**Data for crystals that contain titanium: formation energy, density and maximum atomic spin moment**

Listed below are 8 crystals that contain titanium with their formation energy, density and maximum atomic spin moment. All values were computed with r2SCAN using the unnamed plane-wave code.

| crystal | formation energy (eV/atom) | density (g/cm³) | max. spin moment of an atom (μB) |
|---|---|---|---|
| Ti3CrAlN5 (Cm) | -1.559 | 5.31 | 2.1 |
| Ba2TiTaO6 (P4/mmm) | -3.318 | 7.46 | 0.4 |
| Sr3Ti2RuO9 (P4/mmm) | -2.991 | 5.57 | 1.1 |
| TiCrSiC3 (P3m1) | -0.021 | 3.93 | 1.9 |
| TiBiO3 (cubic perovskite) | -2.117 | 8.29 | 0.2 |
| Ti5V3O16 (P1) | -3.051 | 4.26 | 0.8 |
| ZrTiMo2N4 (P3m1) | -1.014 | 7.69 | 0.5 |
| Hf2TiNbO8 (C2/m) | -3.375 | 7.23 | 0.6 |

The table shows a broad inverse relation between density and maximum atomic spin moment: a higher density usually accompanies a smaller maximum atomic spin moment. An exception is Ti3CrAlN5: its density is higher than that of TiCrSiC3 (5.31 g/cm³ against 3.93 g/cm³), yet its maximum atomic spin moment is larger (2.1 μB against 1.9 μB).

Extremes of maximum atomic spin moment: maximum 2.1 μB (Ti3CrAlN5), minimum 0.2 μB (TiBiO3). For the 5 members that contain oxygen, the mean maximum atomic spin moment is 0.6 μB. For all other members it is 1.5 μB.